Listed below are 12 elemental crystals together with their volume per atom and density. These values were obtained from calculations with LDA performed in the unnamed plane-wave code.

| crystal | structure | volume per atom (Å³) | density (g/cm³) |
|---|---|---|---|
| I | C2/m | 35.5 | 5.93 |
| Si | R-3m | 18.9 | 2.47 |
| C | P6_3mc | 8.6 | 2.31 |
| Zr | P6_3/mmc | 21.8 | 6.96 |
| Cl | Pm-3m | 20.7 | 2.84 |
| B | fcc | 5.7 | 3.15 |
| Si | Ia-3 | 17.7 | 2.63 |
| Mn | P6/mmm | 10.1 | 9.02 |
| Cu | Pm-3m | 12.6 | 8.38 |
| As | R-3m | 20.4 | 6.11 |
| Ag | P6/mmm | 16.3 | 10.96 |
| P | Cmce | 17.4 | 2.96 |

The highest density in the table was found for Ag (10.96 g/cm³), the lowest for C (2.31 g/cm³). Within this set of crystals, the volume per atom and the density showed no clear connection. In these calculations density followed from two quantities, the mean atomic mass and the volume per atom. Dividing the first, in u, by the second, in Å³, and multiplying by 1.6605 yielded g/cm³.